We calculated the Fermi velocity and density of states near the Fermi level of 15 crystals that contain hafnium. The calculations used SCAN and were run in VASP. The structures used here were relaxed with r2SCAN before these calculations were made. The mean atomic mass comes from the formula, not from the calculations.

```json
[
  {"crystal": "ZrHfCN", "structure": "R3m", "mean Fermi velocity (×10⁵ m/s)": 8.8, "mean atomic mass (u)": 74, "DOS within 0.2 eV of the Fermi level (states/eV per atom)": 0.2},
  {"crystal": "HfTaCN", "structure": "R3m", "mean Fermi velocity (×10⁵ m/s)": 7.8, "mean atomic mass (u)": 96, "DOS within 0.2 eV of the Fermi level (states/eV per atom)": 0.3},
  {"crystal": "HfTiCN", "structure": "R3m", "mean Fermi velocity (×10⁵ m/s)": 6.8, "mean atomic mass (u)": 63, "DOS within 0.2 eV of the Fermi level (states/eV per atom)": 0.3},
  {"crystal": "HfTiN2", "structure": "R-3m", "mean Fermi velocity (×10⁵ m/s)": 6.6, "mean atomic mass (u)": 64, "DOS within 0.2 eV of the Fermi level (states/eV per atom)": 0.4},
  {"crystal": "HfWC2", "structure": "R-3m", "mean Fermi velocity (×10⁵ m/s)": 6.4, "mean atomic mass (u)": 97, "DOS within 0.2 eV of the Fermi level (states/eV per atom)": 0.3},
  {"crystal": "HfMoCN", "structure": "R3m", "mean Fermi velocity (×10⁵ m/s)": 5.4, "mean atomic mass (u)": 75, "DOS within 0.2 eV of the Fermi level (states/eV per atom)": 0.4},
  {"crystal": "HfH2", "structure": "I4/mmm", "mean Fermi velocity (×10⁵ m/s)": 5.3, "mean atomic mass (u)": 60, "DOS within 0.2 eV of the Fermi level (states/eV per atom)": 0.2},
  {"crystal": "HfCrN2", "structure": "P-3m1", "mean Fermi velocity (×10⁵ m/s)": 5.2, "mean atomic mass (u)": 65, "DOS within 0.2 eV of the Fermi level (states/eV per atom)": 0.2},
  {"crystal": "HfTiSiC", "structure": "R3m", "mean Fermi velocity (×10⁵ m/s)": 5.1, "mean atomic mass (u)": 67, "DOS within 0.2 eV of the Fermi level (states/eV per atom)": 0.4},
  {"crystal": "ZrHfN2", "structure": "P-3m1", "mean Fermi velocity (×10⁵ m/s)": 4.3, "mean atomic mass (u)": 74, "DOS within 0.2 eV of the Fermi level (states/eV per atom)": 0.3},
  {"crystal": "HfTaSiC", "structure": "R3m", "mean Fermi velocity (×10⁵ m/s)": 4.2, "mean atomic mass (u)": 100, "DOS within 0.2 eV of the Fermi level (states/eV per atom)": 0.6},
  {"crystal": "HfVCN", "structure": "R3m", "mean Fermi velocity (×10⁵ m/s)": 4.1, "mean atomic mass (u)": 64, "DOS within 0.2 eV of the Fermi level (states/eV per atom)": 0.4},
  {"crystal": "HfF2", "structure": "I4/mmm", "mean Fermi velocity (×10⁵ m/s)": 3.7, "mean atomic mass (u)": 72, "DOS within 0.2 eV of the Fermi level (states/eV per atom)": 0.5},
  {"crystal": "HfMoCN", "structure": "P3m1", "mean Fermi velocity (×10⁵ m/s)": 3.5, "mean atomic mass (u)": 75, "DOS within 0.2 eV of the Fermi level (states/eV per atom)": 0.6},
  {"crystal": "HfCl2", "structure": "fluorite", "mean Fermi velocity (×10⁵ m/s)": 1.9, "mean atomic mass (u)": 83, "DOS within 0.2 eV of the Fermi level (states/eV per atom)": 1.4}
]
```

At the top of the range in Fermi velocity is ZrHfCN, with 8.8 ×10⁵ m/s. At the bottom is HfCl2, with 1.9 ×10⁵ m/s. In general, a higher Fermi velocity goes with a lower density of states near the Fermi level. HfTiN2 and HfCrN2 break the tendency. With 6.6 ×10⁵ m/s, HfTiN2 has a higher Fermi velocity than HfCrN2, which has 5.2 ×10⁵ m/s. Yet the density of states near the Fermi level of HfTiN2, 0.4 states/eV per atom, is higher than that of HfCrN2, 0.2 states/eV per atom.